## Maximum shift of a host atom and defect formation energy for a set of point defects in crystals that contain yttrium

For 19 point defects in crystals that contain yttrium, the maximum shift of a host atom and defect formation energy below were computed with SevenNet-0 using SevenNet 0.13.0.

| crystal | crystal structure | defect | max. shift of a host atom (Å) | defect formation energy (eV) |
|---|---|---|---|---|
| LaYO3 | P3m1 | O vacancy (site 8 of 9), cell of 44 atoms | 0.38 | 5.487 |
| YN | zinc blende | N interstitial, cell of 33 atoms | 1.05 | 4.531 |
| YScN2 | C2/m | N vacancy (next to 3 Sc and 3 Y), cell of 23 atoms | 0.16 | 3.866 |
| Y2Sc3N5 | C2/m | N vacancy (next to 3 Sc and 3 Y), cell of 29 atoms | 0.20 | 3.836 |
| Y2ScInN4 | R3m | In-on-Y antisite (site 1 of 2), cell of 32 atoms | 0.04 | 3.754 |
| LaYTa2O8 | P2 | Y interstitial, cell of 25 atoms | 0.47 | 3.023 |
| Y | hcp | Y interstitial, cell of 37 atoms | 0.53 | 2.961 |
| YAlO3 | Imma | Li interstitial, cell of 41 atoms | 0.44 | 2.820 |
| YB2C2 | P4/mbm | Y vacancy, cell of 39 atoms | 0.11 | 2.746 |
| YAl2Ge2 | P-3m1 | Al-on-Y antisite, cell of 30 atoms | 0.12 | 2.653 |
| YScSi2O7 | C2 | O interstitial, cell of 34 atoms | 0.85 | 1.820 |
| YAl2GaN4 | P-42m | Ga-on-Al antisite, cell of 32 atoms | 0.07 | 1.700 |
| Y2PCl3 | P4/mmm | P interstitial, cell of 25 atoms | 0.28 | 1.341 |
| YNi2B2C | I4/mmm | B interstitial, cell of 31 atoms | 0.23 | 1.139 |
| La5YO9 | Cm | Li interstitial, cell of 31 atoms | 0.60 | 1.107 |
| YScAlN3 | P3m1 | Y-on-Sc antisite, cell of 24 atoms | 0.09 | 0.819 |
| Y2Sc3AlN6 | P3m1 | Y-on-Sc antisite (site 3 of 3), cell of 36 atoms | 0.11 | 0.538 |
| YSc3O6 | R3 | Y-on-Sc antisite (site 3 of 3), cell of 40 atoms | 0.10 | 0.480 |
| Y4Te4SeS | Imm2 | O interstitial, cell of 31 atoms | 2.03 | -4.092 |

At the extremes of maximum shift of a host atom stand the O interstitial in Y4Te4SeS with 2.03 Å and the In-on-Y antisite in Y2ScInN4 with 0.04 Å. The defect formation energy does not follow the maximum shift of a host atom in any clear way here.

Defects are neutral, and the pure elements serve as the source and sink of atoms.